Values of surface energy, mean nearest-neighbour distance and work function were computed with LDA in SIESTA 5.4.2 for 10 films with (010) faces. They are listed below.

| crystal | crystal structure | film | surface energy (J/m²) | mean nearest-neighbour distance (Å) | work function (eV) |
|---|---|---|---|---|---|
| NiPtSi2(010) | Pmc2_1 | 5.9 Å | 2.59 | 2.293 | 4.831 |
| Cu2GeSe3(010) | Imm2 | 17.8 Å | 0.54 | 2.354 | 4.941 |
| Li2RuSb2(010) | Cmcm | 21.0 Å | 0.25 | 2.713 | 3.894 |
| ZrHf3O8(010) | Cmmm | 3.5 Å | 2.34 | 2.024 | 5.921 |
| PdSi(010) | Pnma | 6.9 Å | 1.84 | 2.367 | 4.790 |
| ZnNiS4(010) | P2_1/c | 8.6 Å | 0.59 | 2.177 | 4.943 |
| FeNiPd(010) | Imm2 | 5.3 Å | 2.94 | 2.449 | 4.618 |
| InSe(010) | Pnnm | 11.1 Å | 0.65 | 2.736 | 4.449 |
| Ga(010) | Cmce | 15.3 Å | 1.19 | 2.546 | 4.716 |
| ZrNiSi2(010) | Pmn2_1 | 5.7 Å | 2.54 | 2.399 | 3.185 |

No clear relation between the mean nearest-neighbour distance and the surface energy can be seen in this table. With 2.94 J/m², FeNiPd(010) has the highest surface energy in the table, while Li2RuSb2(010) has the lowest, 0.25 J/m².